**Maximum shift of a host atom, defect formation energy and gap between filled and empty levels in point defects in crystals that contain sulfur**

This table gives maximum shift of a host atom, defect formation energy and gap between filled and empty levels for 13 point defects in crystals that contain sulfur, all values calculated with PBE in VASP.

```json
[
  {"crystal": "Cd4Hg2Se3S3", "crystal structure": "P3m1", "defect": "Hg-on-Cd antisite (site 2 of 4), cell of 36 atoms", "max. shift of a host atom (Å)": 0.024, "defect formation energy (eV)": 0.911, "gap between filled and empty levels (eV)": 0.00},
  {"crystal": "Cd4Hg2TeS5", "crystal structure": "Cm", "defect": "S vacancy (site 3 of 5), cell of 23 atoms", "max. shift of a host atom (Å)": 1.641, "defect formation energy (eV)": 1.340, "gap between filled and empty levels (eV)": 0.55},
  {"crystal": "TaCu3S4", "crystal structure": "P-43m", "defect": "S interstitial, cell of 33 atoms", "max. shift of a host atom (Å)": 1.024, "defect formation energy (eV)": 1.366, "gap between filled and empty levels (eV)": 1.44},
  {"crystal": "Bi2S2O", "crystal structure": "–", "defect": "S vacancy (1-fold site), sheet, cell of 19 atoms", "max. shift of a host atom (Å)": 0.978, "defect formation energy (eV)": 1.461, "gap between filled and empty levels (eV)": 0.17},
  {"crystal": "ZnCdSeS", "crystal structure": "P3m1", "defect": "Se vacancy (next to 3 Cd and 1 Zn), cell of 31 atoms", "max. shift of a host atom (Å)": 0.554, "defect formation energy (eV)": 2.016, "gap between filled and empty levels (eV)": 1.14},
  {"crystal": "SnPb2SeS2", "crystal structure": "P3m1", "defect": "S-on-Pb antisite (next to 3 S and 3 Se), cell of 24 atoms", "max. shift of a host atom (Å)": 0.385, "defect formation energy (eV)": 2.241, "gap between filled and empty levels (eV)": 0.29},
  {"crystal": "Zn2Cd4SeS5", "crystal structure": "Cm", "defect": "S vacancy (site 3 of 5), cell of 23 atoms", "max. shift of a host atom (Å)": 0.778, "defect formation energy (eV)": 2.350, "gap between filled and empty levels (eV)": 1.44},
  {"crystal": "MgCd3S4", "crystal structure": "Amm2", "defect": "S vacancy (next to 4 Cd), cell of 31 atoms", "max. shift of a host atom (Å)": 0.496, "defect formation energy (eV)": 2.531, "gap between filled and empty levels (eV)": 1.43},
  {"crystal": "MnSO4", "crystal structure": "Cmcm", "defect": "Mn vacancy, cell of 35 atoms", "max. shift of a host atom (Å)": 0.300, "defect formation energy (eV)": 2.622, "gap between filled and empty levels (eV)": 0.00},
  {"crystal": "Zn4TeSeS2", "crystal structure": "R3m", "defect": "S vacancy (site 2 of 2), cell of 31 atoms", "max. shift of a host atom (Å)": 0.685, "defect formation energy (eV)": 3.411, "gap between filled and empty levels (eV)": 0.51},
  {"crystal": "ZnCd2Se2S", "crystal structure": "Imm2", "defect": "Zn vacancy, cell of 29 atoms", "max. shift of a host atom (Å)": 0.172, "defect formation energy (eV)": 3.458, "gap between filled and empty levels (eV)": 0.00},
  {"crystal": "Zn2CdS3", "crystal structure": "P3m1", "defect": "Zn vacancy (site 1 of 2), cell of 23 atoms", "max. shift of a host atom (Å)": 0.186, "defect formation energy (eV)": 3.969, "gap between filled and empty levels (eV)": 0.00},
  {"crystal": "Mg8TeSe3S4", "crystal structure": "P3m1", "defect": "S vacancy (site 3 of 4), cell of 47 atoms", "max. shift of a host atom (Å)": 0.344, "defect formation energy (eV)": 4.323, "gap between filled and empty levels (eV)": 1.35}
]
```

- The maximum shift of a host atom ranges from 0.024 Å for the Hg-on-Cd antisite in Cd4Hg2Se3S3 to 1.641 Å for the S vacancy in Cd4Hg2TeS5.
- Crystals with a larger gap between filled and empty levels generally have a larger maximum shift of a host atom.
- The tendency does not hold for the S vacancy in Mg8TeSe3S4 and the S vacancy in Bi2S2O: the gap between filled and empty levels of the S vacancy in Mg8TeSe3S4 is larger (1.35 eV against 0.17 eV), while its maximum shift of a host atom is smaller (0.344 Å against 0.978 Å).
- Averaged over the 3 crystals that contain tellurium, the maximum shift of a host atom is 0.890 Å, compared with 0.490 Å for the rest.

The defects are neutral, and their energies refer to atoms exchanged with the pure elements.